Values of volume per atom and degree of spin polarisation near the Fermi level for a set of crystals of four elements

Here we have 11 crystals of four elements. For each one the table gives the volume per atom and degree of spin polarisation near the Fermi level. These are calculated values, from PBE runs in VASP 6.6.1.

<table>
<tr><th>crystal</th><th>volume per atom (Å³)</th><th>degree of spin polarisation (%)</th></tr>
<tr><td>FeNiSi2O6 (R-3)</td><td>10.87</td><td>100.0</td></tr>
<tr><td>K2VTlF6 (Fm-3m)</td><td>19.18</td><td>100.0</td></tr>
<tr><td>La2MnFeO6 (Fm-3m)</td><td>11.77</td><td>98.8</td></tr>
<tr><td>Sr2LaIrO6 (R-3)</td><td>15.19</td><td>91.5</td></tr>
<tr><td>La2MnFeO6 (P4/mmm)</td><td>11.69</td><td>42.9</td></tr>
<tr><td>MnFe4Co3Pt2 (Pm)</td><td>12.67</td><td>34.9</td></tr>
<tr><td>SrRu2PbO6 (I-42m)</td><td>12.46</td><td>32.8</td></tr>
<tr><td>Ca2VMnO6 (P4/mmm)</td><td>10.90</td><td>29.1</td></tr>
<tr><td>RbAlCuN2 (P-4m2)</td><td>17.26</td><td>28.9</td></tr>
<tr><td>TiSiSnC (Pmm2)</td><td>17.63</td><td>5.5</td></tr>
<tr><td>Hf3Co3Si2Ge (P-62m)</td><td>14.74</td><td>3.7</td></tr>
</table>

Ca2VMnO6 and RbAlCuN2 have nearly equal degree of spin polarisation near the Fermi level, 29.1 % and 28.9 %. Yet for Ca2VMnO6 the volume per atom is 10.90 Å³, and for RbAlCuN2 it is 17.26 Å³. In this table, knowing the degree of spin polarisation near the Fermi level of a crystal tells you little about its volume per atom. The two are not clearly linked. The mean degree of spin polarisation near the Fermi level is 77.7 % for the 3 crystals that contain lanthanum. It is 41.9 % for the others in the table.